## Point defects in crystals that contain oxygen and their calculated maximum atomic spin moment and maximum gap near the Fermi level

The table below contains 8 point defects in crystals that contain oxygen, together with their maximum atomic spin moment and maximum gap near the Fermi level as calculated in SIESTA 5.4.2 with PBE. The geometries used here come from a relaxation carried out beforehand with PBEsol.

| crystal | crystal structure | defect | max. spin moment of an atom (μB) | max. gap near the Fermi level (eV) |
|---|---|---|---|---|
| ZnGeO3 | R-3 | Ge vacancy, cell of 39 atoms | 0.48 | 2.09 |
| Li2ZnGeO4 | Pc | 6.25% N | 0.72 | 1.92 |
| CrGaO3 | R32 | Ga-on-Cr antisite, cell of 40 atoms | 2.63 | 1.81 |
| NaCrO2 | R-3m | S-doped, cell of 28 atoms | 2.80 | 1.42 |
| AlBiO3 | R3c | Pb-doped, cell of 40 atoms | 0.24 | 1.24 |
| MgZnO2 | R3m | Ni-doped, cell of 32 atoms | 1.55 | 0.71 |
| NbSi2BiO8 | I-4m2 | P-doped, cell of 36 atoms | 0.47 | 0.44 |
| Cu2O | Pn-3m | Mn-doped, cell of 24 atoms | 3.92 | 0.25 |

There is no clear tendency linking the maximum gap near the Fermi level to the maximum atomic spin moment here. The maximum atomic spin moment ranges from 0.24 μB for Pb-doped AlBiO3 to 3.92 μB for Mn-doped Cu2O.